Survey of band gaps across crystals that contain arsenic

Calculations with HSE06+D3(BJ) in VASP 6.6.1 give the band gaps of 16 crystals that contain arsenic. The table collects the results. The structures used here come from an earlier relaxation with r2SCAN. Unlike the other columns, the mean atomic mass requires no calculation. The formula determines it.

| crystal | mean atomic mass (u) | band gap (eV) |
|---|---|---|
| AlIn7Sb3As2P3 (Pm) | 89.92 | 0.45 |
| Ga3In2As5 (Imm2) | 81.34 | 0.84 |
| AlGa2SbAs2 (Pm) | 73.01 | 1.02 |
| Al2InSbAs2 (P3m1) | 73.40 | 0.37 |
| Ga4Sb3As (Cm) | 89.89 | 0.47 |
| Al7InSb3As2P3 (Pm) | 56.98 | 1.17 |
| Al5In3Sb3As2P3 (Pm) | 67.96 | 0.83 |
| In3SbAsP (Pm) | 95.35 | 0.22 |
| Al5InSb5As (Cm) | 77.79 | 1.28 |
| Al2GaAs2P (P3m1) | 50.75 | 1.95 |
| Ga2InSb2As (Cm) | 95.45 | 0.33 |
| Al2GaBiAs2 (P3m1) | 80.42 | 0.00 |
| InAs (wurtzite) | 94.87 | 0.45 |
| CdGeAs2 (I-42d) | 83.72 | 0.45 |
| AlIn4As3P2 (R3m) | 77.30 | 0.91 |
| Al2InAsP2 (P3m1) | 50.94 | 2.07 |

At the top of the range lies Al2InAsP2, with a band gap of 2.07 eV. At the bottom lies Al2GaBiAs2, with 0.00 eV. An inverse trend is visible. Crystals with a higher mean atomic mass mostly show a smaller band gap.

InAs is an exception. Its mean atomic mass is higher than that of Al2GaBiAs2 (94.87 u against 80.42 u). Yet its band gap, 0.45 eV, is larger than that of Al2GaBiAs2, 0.00 eV. The same holds for Ga3In2As5 and Al2InSbAs2. The mean atomic mass of Ga3In2As5 is 81.34 u, and that of Al2InSbAs2 is 73.40 u. Thus Ga3In2As5 has the higher mean atomic mass. Its band gap of 0.84 eV is nevertheless larger than the 0.37 eV of Al2InSbAs2. Compare Ga3In2As5 and Al2GaBiAs2. Their mean atomic mass is nearly the same, 81.34 u and 80.42 u. Their band gap, however, differs clearly: 0.84 eV and 0.00 eV.